### Table of density of states near the Fermi level and maximum atomic spin moment for crystals of space group R-3m

Listed below are the density of states near the Fermi level and maximum atomic spin moment of 11 crystals of space group R-3m. The numbers come from calculations with r2SCAN as the method and VASP 6.6.1 as the code. Lattice and atomic positions were taken from an earlier relaxation carried out with PBEsol. The column of mean atomic mass comes from the formula, not from the calculations.

```
crystal     mean atomic mass (u)  DOS within 0.2 eV of the Fermi level (states/eV per atom)  max. spin moment of an atom (μB)
Fe2SbBr                       78                                                      1.061                             2.929
CoPd                          83                                                      1.019                             2.077
Mn3Fe4                        55                                                      0.879                             2.281
Mn5Al2                        47                                                      0.829                             2.777
In2Fe3                        79                                                      0.781                             2.499
MnFeCo3Pt3                   109                                                      0.705                             3.626
TlCuF4                        57                                                      0.566                             0.429
Mn2PI                         67                                                      0.521                             3.139
CrMoN2                        44                                                      0.429                             2.774
CoNiW2Si2                     90                                                      0.313                             1.170
InFe2Co4Si                    61                                                      0.162                             2.998
```

Between the maximum atomic spin moment and the mean atomic mass, no consistent trend can be seen here.